**Films with (11-20) faces: surface energy and mean nearest-neighbour distance from calculation**

The surface energy and mean nearest-neighbour distance shown for these 12 films with (11-20) faces are calculated values, obtained with PET-OMat-S in UPET.

```
crystal          crystal structure   film  surface energy (J/m²)  mean nearest-neighbour distance (Å)
CrPtTe2(11-20)               P-3m1  8.3 Å                  0.339                                 2.70
Cd2TeSe(11-20)                P3m1  8.9 Å                  0.161                                 2.69
SnPbSeS(11-20)                 R3m  6.4 Å                  0.390                                 2.66
InNiCu(11-20)                 P3m1  8.7 Å                  1.002                                 2.57
Al2GaAs3(11-20)               P3m1  6.0 Å                  0.694                                 2.46
MgCdS2(11-20)                  R3m  6.1 Å                  0.480                                 2.43
MnCoGe(11-20)             P6_3/mmc  8.0 Å                  1.561                                 2.42
GaInP2(11-20)                  R3m  4.0 Å                  0.477                                 2.37
AlGaBAs3(11-20)               P3m1  7.7 Å                  0.467                                 2.26
SiGeC(11-20)                  P3m1  4.9 Å                  1.141                                 1.97
B3AsP2(11-20)                 P3m1  6.5 Å                  1.673                                 1.94
LiAlO2(11-20)                 R-3m  5.6 Å                  1.860                                 1.85
```

- At the top stands LiAlO2(11-20), whose surface energy of 1.860 J/m² is the highest in the table. At the other end lies Cd2TeSe(11-20), at 0.161 J/m².
- In most rows, surface energy and mean nearest-neighbour distance pull in opposite directions: a higher surface energy usually comes with a smaller mean nearest-neighbour distance.
- InNiCu(11-20) and AlGaBAs3(11-20) do not fit the pattern. The surface energy of InNiCu(11-20), 1.002 J/m², is higher than that of AlGaBAs3(11-20), 0.467 J/m², but its mean nearest-neighbour distance is larger: 2.57 Å versus 2.26 Å.